We list 14 crystals of two elements in the table below. Each row shows the elastic constant C33 and Young's modulus of one crystal. These values were computed with EAM in LAMMPS.

```
crystal          C33 (GPa)  Young's modulus (GPa)
Ni3Au5 (P4mm)          153                   87.0
Pt4W (I4/m)            244                  106.3
Al5Ni (R-3c)           198                  107.1
Ta7Ni6 (R-3m)          245                  112.1
Ti3Co4 (I4/mmm)        159                  116.0
NiPd (P3m1)            261                  137.7
Ta6Co7 (R-3m)          286                  138.4
Fe2Pd3 (R-3m)          254                  141.4
AlNi (R-3m)            275                  161.1
Ta8Pt (I4/mmm)         249                  171.7
PdPt3 (R-3m)           367                  176.6
Ta5Mo3 (P4/mmm)        305                  215.2
Ta3W (P4/mmm)          291                  219.6
WMo3 (P4/mmm)          484                  344.4
```

The highest elastic constant C33 belongs to WMo3. The lowest elastic constant C33 belongs to Ni3Au5. Where the Young's modulus is higher, the elastic constant C33 is usually higher too. Compare Ta8Pt with Ta6Co7. The Young's modulus is higher for Ta8Pt (171.7 GPa against 138.4 GPa). The elastic constant C33 is lower for Ta8Pt (249 GPa against 286 GPa). This runs against the tendency. The 3 crystals that contain tungsten have a mean elastic constant C33 of 340 GPa. The remaining crystals have a mean of 250 GPa.